Density of states near the Fermi level, mean nearest-neighbour distance and surface energy across films with (0001) faces

Below are calculated density of states near the Fermi level, mean nearest-neighbour distance and surface energy for 16 films with (0001) faces. Method: PBEsol, program: Quantum ESPRESSO 7.5.

```
crystal        crystal structure    film  DOS within 0.2 eV of the Fermi level (states/eV per atom)  mean nearest-neighbour distance (Å)  surface energy (J/m²)
Ta2Co9W(0001)               R-3m  12.3 Å                                                      1.306                               2.4508                    3.2
Zr3CN(0001)                  R-3   5.3 Å                                                      0.776                               2.1136                    3.0
Fe3Ni2(0001)                R-3m   8.1 Å                                                      1.285                               2.3199                    2.6
Tc(0001)                     hcp  17.6 Å                                                      0.837                               2.5987                    2.6
Fe2Ni(0001)            CdI2 type  12.1 Å                                                      1.172                               2.3724                    2.6
Co(0001)                     hcp  17.8 Å                                                      0.840                               2.4148                    2.5
TiNi3(0001)             P6_3/mmc  14.4 Å                                                      0.635                               2.4543                    2.4
Ni(0001)                     hcp   8.0 Å                                                      1.971                               2.4331                    2.2
Ti(0001)                  P6/mmm  12.1 Å                                                      0.970                               2.6304                    2.1
Ti3Ag(0001)             P6_3/mmc   4.8 Å                                                      1.841                               2.7453                    1.9
Sc(0001)                     hcp  15.3 Å                                                      2.400                               3.1292                    1.4
V3S4(0001)                P6_3/m   6.4 Å                                                      0.764                               2.2297                    1.1
MgAl2(0001)            CdI2 type  14.3 Å                                                      0.402                               2.9196                    1.1
Ag(0001)                    R-3m  21.3 Å                                                      0.295                               2.8488                    1.0
WPb2(0001)                P6_222   7.6 Å                                                      1.246                               2.8741                    0.8
Li(0001)                     hcp  20.0 Å                                                      0.505                               2.9968                    0.5
```

On the whole, mean nearest-neighbour distance goes down as surface energy goes up: where the surface energy is higher, the mean nearest-neighbour distance tends to be smaller. This does not hold for Tc(0001) and V3S4(0001), though: the surface energy of Tc(0001) is higher (2.6 J/m² compared with 1.1 J/m²), yet its mean nearest-neighbour distance is larger than that of V3S4(0001) (2.5987 Å compared with 2.2297 Å). The highest surface energy belongs to Ta2Co9W(0001) (3.2 J/m²), the lowest to Li(0001) (0.5 J/m²).